# Calculated density, lattice parameter a and minimum direct gap for crystals of space group I4/m that contain nitrogen

Scope: 9 crystals of space group I4/m that contain nitrogen. Quantities: density, lattice parameter a and minimum direct gap. All were calculated with r2SCAN in VASP.

| crystal | density (g/cm³) | a (Å) | minimum direct gap (eV) |
|---|---|---|---|
| YIn4N5 | 7.8 | 7.404 | 1.2 |
| Sc4GaN5 | 4.8 | 7.046 | 1.8 |
| Sc4InN5 | 5.2 | 7.187 | 1.8 |
| Sc4AlN5 | 4.2 | 6.988 | 1.6 |
| Li6Br3N | 2.8 | 6.301 | 2.9 |
| Li6I3N | 3.4 | 6.714 | 3.2 |
| Li6NCl3 | 1.7 | 6.043 | 3.1 |
| YSc4N5 | 4.6 | 7.258 | 1.0 |
| YAl4N5 | 4.6 | 6.629 | 3.3 |

The trend is positive. Crystals whose lattice parameter a is larger usually show a higher density. Sc4AlN5 and YAl4N5 go against this. Sc4AlN5 has the larger lattice parameter a (6.988 Å against 6.629 Å), yet its density is lower: 4.2 g/cm³ against 4.6 g/cm³.

The series Sc4AlN5 6.988 Å, Sc4GaN5 7.046 Å, Sc4InN5 7.187 Å replaces one element by the next one down its group. Each step raises the lattice parameter a. The lattice parameter a of YIn4N5 is the largest in the set (7.404 Å). The lattice parameter a of Li6NCl3 is the smallest (6.043 Å). Grouped by whether they contain lithium: mean lattice parameter a is 6.353 Å for the 3 that do and 7.085 Å for those that do not.